A table of Fermi velocity and density of states near the Fermi level for crystals that contain palladium

For 9 crystals that contain palladium, the Fermi velocity and density of states near the Fermi level were calculated with LDA. The calculations were done in PySCF. The table shows the results. These calculations start from structures that had already been relaxed with PBEsol. Unlike the other values, the mean atomic mass is not a result of the calculations. It is taken from the formula.

```
crystal,structure,mean Fermi velocity (×10⁵ m/s),mean atomic mass (u),DOS within 0.2 eV of the Fermi level (states/eV per atom)
CuAuPdSn,P3m1,7.50,121,0.44
PdS,NiAs type,3.61,69,0.50
AuPdSn2,P-3m1,9.85,135,0.34
PdSe,rock salt,9.62,93,0.56
PdSe,NiAs type,4.88,93,0.46
FePd,P-3m1,2.94,81,1.04
ScPd3,Cu3Au type,3.68,91,0.67
AgAuPdSn,P3m1,7.77,132,0.43
FePd,CsCl type,2.65,81,1.50
```

When the mean atomic mass is higher, the Fermi velocity is usually higher too. Comparing CuAuPdSn and PdSe (rock salt) shows an exception. The mean atomic mass is higher for CuAuPdSn (121 u) than for PdSe (rock salt) (93 u). The Fermi velocity, however, is lower for CuAuPdSn (7.50 ×10⁵ m/s) than for PdSe (rock salt) (9.62 ×10⁵ m/s). The highest Fermi velocity in the table belongs to AuPdSn2 (9.85 ×10⁵ m/s). The lowest Fermi velocity belongs to FePd (CsCl type) (2.65 ×10⁵ m/s). A mean Fermi velocity of 8.37 ×10⁵ m/s is found for the 3 crystals that contain tin. The remaining crystals give a mean of 4.56 ×10⁵ m/s.